We report the maximum zone-centre phonon frequency without LO shift and Young's modulus of 10 crystals that contain phosphorus. Each value was calculated with SevenNet-l3i5, as implemented in SevenNet 0.13.0.

| crystal | structure | max. phonon at Γ, no LO shift (cm⁻¹) | Young's modulus (GPa) |
|---|---|---|---|
| In4As3P | Cmmm | 158 | 66 |
| Al2In2Sb3P | Pmm2 | 336 | 52 |
| TaNb2P3 | Amm2 | 369 | 308 |
| Y4PN3 | Pm-3m | 407 | 191 |
| Al5As3P2 | R3m | 423 | 90 |
| Ta2NbWP4 | P3m1 | 436 | 296 |
| Ru2AsP | Pmc2_1 | 456 | 113 |
| Zr6P5C | C2/m | 514 | 146 |
| Ba4Co2P3Cl3 | C2/m | 637 | 36 |
| V2ZnP4O14 | P-1 | 1270 | 71 |

The maximum zone-centre phonon frequency without LO shift is highest for V2ZnP4O14 (1270 cm⁻¹) and lowest for In4As3P (158 cm⁻¹). Across these crystals, the Young's modulus does not follow the maximum zone-centre phonon frequency without LO shift in any clear way.